Below are 13 bromine-doped crystals. For each one, the table gives change in volume per atom, maximum atomic spin moment, distance to the site's neighbours and gap between filled and empty levels. The values come from r2SCAN calculations in the unnamed plane-wave code.

| crystal | crystal structure | defect | change in volume (%) | max. spin moment of an atom (μB) | mean distance to neighbours (Å) | gap between filled and empty levels (eV) |
|---|---|---|---|---|---|---|
| Ag3SeNO3 | R3c | Br-doped, cell of 32 atoms | -1.4 | 0.209 | 1.8987 | 0.000 |
| NiO | rock salt | Br-doped, cell of 32 atoms | 5.4 | 1.702 | 2.3174 | 0.000 |
| AlWO4 | C2/m | Br-doped, cell of 36 atoms | 5.6 | 0.186 | 2.3605 | 0.181 |
| TiO2 | P4_2/mnm | Br-doped, cell of 48 atoms | 4.3 | 0.159 | 2.4389 | 0.000 |
| AlCuO2 | P6_3/mmc | Br-doped, cell of 32 atoms | 6.3 | 0.178 | 2.4628 | 0.000 |
| HfO2 | P2_1/c | Br-doped, cell of 24 atoms | 4.6 | 0.189 | 2.5539 | 0.519 |
| SiO2 | C2/c | Br-doped, cell of 36 atoms | 11.8 | 0.138 | 2.5746 | 2.179 |
| Cu2AgPS4 | Pmn2_1 | Br-doped, cell of 32 atoms | 2.8 | 0.188 | 2.6474 | 0.262 |
| GeO2 | P4_12_12 | Br-doped, cell of 24 atoms | 17.7 | 0.155 | 2.6592 | 1.088 |
| NaCrS2 | R-3m | Br-doped, cell of 28 atoms | 2.3 | 2.998 | 2.7406 | 0.000 |
| GeS2 | Fdd2 | Br-doped, cell of 36 atoms | -4.3 | 0.221 | 2.7596 | 0.910 |
| CsCrS2 | R-3m | Br-doped, cell of 28 atoms | 2.6 | 3.056 | 2.7619 | 0.071 |
| Na4Li2MnCl8 | I4/mmm | Br-doped, cell of 30 atoms | 1.5 | 4.455 | 2.8095 | 3.699 |

Br-doped Na4Li2MnCl8 has the largest maximum atomic spin moment, at 4.455 μB. Br-doped SiO2 has the smallest, at 0.138 μB. Compare maximum atomic spin moment and change in volume per atom. In most cases, the crystal with the larger maximum atomic spin moment has the smaller change in volume per atom.

Compare Br-doped NiO with Br-doped Cu2AgPS4. Br-doped NiO has the larger maximum atomic spin moment: 1.702 μB against 0.188 μB. Its change in volume per atom is larger, though: 5.4 % against 2.8 %. Compare also Br-doped CsCrS2 with Br-doped Ag3SeNO3. The maximum atomic spin moment is larger for Br-doped CsCrS2 (3.056 μB) than for Br-doped Ag3SeNO3 (0.209 μB). The change in volume per atom of Br-doped CsCrS2 (2.6 %) is nevertheless larger than that of Br-doped Ag3SeNO3 (-1.4 %). 8 crystals here contain oxygen. Their mean maximum atomic spin moment is 0.364 μB. For the others, it is 2.184 μB.